All formation energy and mean nearest-neighbour distance values in the following table come from SevenNet-0 calculations in SevenNet 0.13.0. The table covers 13 crystals that contain zinc.

```
crystal       structure  formation energy (eV/atom)  mean nearest-neighbour distance (Å)
ZnCu2SiO4         P-3m1                     −1.0643                               1.8639
MgZn3O4              Pm                     −1.7716                               1.9962
Zn4GaInO7      P6_3/mmc                     −1.5831                               2.0002
Mg3Zn2CdO6         P31m                     −1.9920                               2.0170
MgZnSn2O6        Pmc2_1                     −1.7893                               2.0496
Mg2ZnCd3O6         P2/m                     −1.5576                               2.1276
KMg2Zn2AsO3        Amm2                     −1.3729                               2.1298
Mg2ZnCdTeSO2         Pm                     −1.2336                               2.1897
Zn6SeS5            P3m1                     −0.7903                               2.3669
Zn2SeS               Cm                     −0.7532                               2.3978
Zn3Sb2P4          P-43m                      0.1467                               2.5480
Zn3Pt10Sn3         Amm2                     −0.4023                               2.6877
ZnCdTe2            R-3m                     −0.2590                               2.9425
```

Of all entries, Zn3Sb2P4 has the highest formation energy, at 0.1467 eV/atom, and Mg3Zn2CdO6 the lowest, at −1.9920 eV/atom. Crystals with a larger mean nearest-neighbour distance mostly have a higher formation energy as well.

Not every pair fits. The formation energy of MgZnSn2O6 is lower than that of ZnCu2SiO4 (−1.7893 eV/atom against −1.0643 eV/atom), although the mean nearest-neighbour distance of MgZnSn2O6 is larger (2.0496 Å against 1.8639 Å). Mg3Zn2CdO6 and MgZn3O4 do not follow the tendency either: Mg3Zn2CdO6 has the larger mean nearest-neighbour distance (2.0170 Å against 1.9962 Å), yet its formation energy is lower (−1.9920 eV/atom against −1.7716 eV/atom). Averaged over the 8 crystals that contain oxygen, the formation energy is −1.5455 eV/atom, against −0.4116 eV/atom for the rest.